# Point defects in crystals that contain germanium: substitution energy, change in volume per atom and maximum gap near the Fermi level

7 point defects in crystals that contain germanium. Columns: substitution energy, change in volume per atom and maximum gap near the Fermi level. Values calculated with rVV10, run in the unnamed plane-wave code.

<table>
<tr><th>crystal</th><th>crystal structure</th><th>defect</th><th>substitution energy (eV)</th><th>change in volume (%)</th><th>max. gap near the Fermi level (eV)</th></tr>
<tr><td>GeBi2Te4</td><td>R3m</td><td>Sb-doped, cell of 28 atoms</td><td>0.3</td><td>1.45</td><td>0.26</td></tr>
<tr><td>Y2Ge2Te5</td><td>P-3m1</td><td>Sn-doped, cell of 36 atoms</td><td>-0.4</td><td>1.10</td><td>0.86</td></tr>
<tr><td>Ge2As2Te5</td><td>P-3m1</td><td>Sb-doped, cell of 36 atoms</td><td>0.4</td><td>0.94</td><td>0.24</td></tr>
<tr><td>GeAs2Te4</td><td>R-3m</td><td>Cl-doped, cell of 28 atoms</td><td>-0.8</td><td>0.46</td><td>0.27</td></tr>
<tr><td>GeSb4Te6S</td><td>P-3m1</td><td>Hg-doped, cell of 48 atoms</td><td>0.6</td><td>-0.75</td><td>0.30</td></tr>
<tr><td>GeSe</td><td>Pnma</td><td>C-doped, cell of 32 atoms</td><td>3.8</td><td>-0.94</td><td>0.64</td></tr>
<tr><td>Ge2SeS</td><td>Pmn2_1</td><td>N-doped, cell of 32 atoms</td><td>2.3</td><td>-1.28</td><td>0.96</td></tr>
</table>

Crystals with a larger change in volume per atom mostly have a lower substitution energy. Sb-doped GeBi2Te4 vs Cl-doped GeAs2Te4: the change in volume per atom of Sb-doped GeBi2Te4 is larger (1.45 % vs 0.46 %), its substitution energy higher (0.3 eV vs -0.8 eV). Contrary to the trend. Sb-doped GeBi2Te4 has the largest change in volume per atom in the table, 1.45 %. N-doped Ge2SeS has the smallest, -1.28 %. The defects considered carry no charge, and their energies assume atoms exchanged with the pure elements.